Here are the estimated Vickers hardness, elastic constant C44 and volume per atom of 12 crystals of space group R3m, as obtained from MACE-MPA-0 calculations with MACE.

```
crystal,estimated Vickers hardness (GPa),C44 (GPa),volume per atom (Å³)
Al7As3P4,6,35.3,21.795
Ga7As3P4,6,35.8,22.028
Si6GeSn,6,34.9,22.435
Al2In5Sb7,3,15.7,34.251
Al5B2As5P2,5,33.6,19.932
Ga5AsP3N,5,34.4,19.491
Ge9Sn,5,31.0,24.476
Ga2In5As7,3,19.5,28.109
Al4Ga3As3P4,6,35.6,21.870
Si7Ge3,7,40.6,21.240
Al4SbAsP2,5,31.4,23.203
SiGe7Sn2,4,23.7,25.269
```

Of all entries, Si7Ge3 has the highest elastic constant C44 (40.6 GPa), while the elastic constant C44 of Al2In5Sb7 is lowest (15.7 GPa). There is a tendency for the elastic constant C44 to be higher where the estimated Vickers hardness is higher.